Calculated minimum direct gaps for crystals that contain gallium

The table below lists minimum direct gaps for 10 crystals that contain gallium, calculated with PBE0@PBE in GPAW. Structural relaxation was done beforehand with PBE. The mean atomic masses were worked out from the formulas alone.

```
crystal	minimum direct gap (eV)	mean atomic mass (u)
GaAsO4 (P3_121)	5.8	34.8
GaIn2N3 (Cmc2_1)	1.7	56.9
BaGaAgF6 (P312)	5.5	47.7
AlGaIn2O6 (P-6m2)	4.2	42.2
AlGa3AsP3 (Amm2)	2.7	50.5
GaHgS2Cl (P2/m)	2.4	74.0
AlGaInN3 (P3m1)	2.5	42.3
Ga3In2P5 (Imm2)	2.3	59.4
AlGa3P4 (P3m1)	2.9	45.0
AlGaIn2N4 (Pm)	2.5	47.8
```

In most pairs of crystals, the one with the higher mean atomic mass has the smaller minimum direct gap. Compare BaGaAgF6 and AlGaInN3: mean atomic mass 47.7 u and 42.3 u, minimum direct gap 5.5 eV and 2.5 eV. Here the crystal with the higher mean atomic mass has the larger minimum direct gap, against the trend. A further exception is GaHgS2Cl compared with GaIn2N3. Although GaHgS2Cl has a higher mean atomic mass (74.0 u versus 56.9 u), its minimum direct gap of 2.4 eV is larger than the 1.7 eV found for GaIn2N3. The mean minimum direct gap is 2.2 eV for the 3 crystals that contain nitrogen and 3.7 eV for the rest. AlGaIn2O6 and AlGaInN3 are almost equal in mean atomic mass, at 42.2 u and 42.3 u, but clearly apart in minimum direct gap, at 4.2 eV and 2.5 eV. GaAsO4 has the largest minimum direct gap here, at 5.8 eV, and GaIn2N3 the smallest, at 1.7 eV. These results say nothing about whether every one of these crystals can actually be made, and some are known only from calculations.